# Results on degree of spin polarisation near the Fermi level, maximum atomic spin moment and formation energy for crystals that contain rhodium

Below are the degree of spin polarisation near the Fermi level, maximum atomic spin moment and formation energy of 8 crystals that contain rhodium. All values come from PBEsol calculations run in VASP.

```json
[
  {"crystal": "AlRhRu", "structure": "Pmmm", "degree of spin polarisation (%)": 2.5, "max. spin moment of an atom (μB)": 0.4, "formation energy (eV/atom)": 0.23},
  {"crystal": "LuCoRh", "structure": "Imma", "degree of spin polarisation (%)": 22.5, "max. spin moment of an atom (μB)": 0.6, "formation energy (eV/atom)": -0.52},
  {"crystal": "Fe2PtRhB4", "structure": "Pm", "degree of spin polarisation (%)": 51.0, "max. spin moment of an atom (μB)": 0.8, "formation energy (eV/atom)": -0.27},
  {"crystal": "CoRh", "structure": "P2/m", "degree of spin polarisation (%)": 9.9, "max. spin moment of an atom (μB)": 1.6, "formation energy (eV/atom)": 0.08},
  {"crystal": "Co4Rh", "structure": "I4/mmm", "degree of spin polarisation (%)": 41.0, "max. spin moment of an atom (μB)": 1.7, "formation energy (eV/atom)": 0.07},
  {"crystal": "Co2NiRh", "structure": "Pmm2", "degree of spin polarisation (%)": 34.3, "max. spin moment of an atom (μB)": 1.8, "formation energy (eV/atom)": 0.04},
  {"crystal": "FeRhGe", "structure": "P-62m", "degree of spin polarisation (%)": 61.3, "max. spin moment of an atom (μB)": 2.7, "formation energy (eV/atom)": -0.22},
  {"crystal": "Fe2CoRh", "structure": "Cmmm", "degree of spin polarisation (%)": 61.6, "max. spin moment of an atom (μB)": 2.9, "formation energy (eV/atom)": 0.01}
]
```

As a rule, a larger maximum atomic spin moment goes along with a higher degree of spin polarisation near the Fermi level in this table. Against this trend, Co2NiRh has a larger maximum atomic spin moment than Fe2PtRhB4 (1.8 μB and 0.8 μB), but its degree of spin polarisation near the Fermi level of 34.3 % is lower than the 51.0 % of Fe2PtRhB4.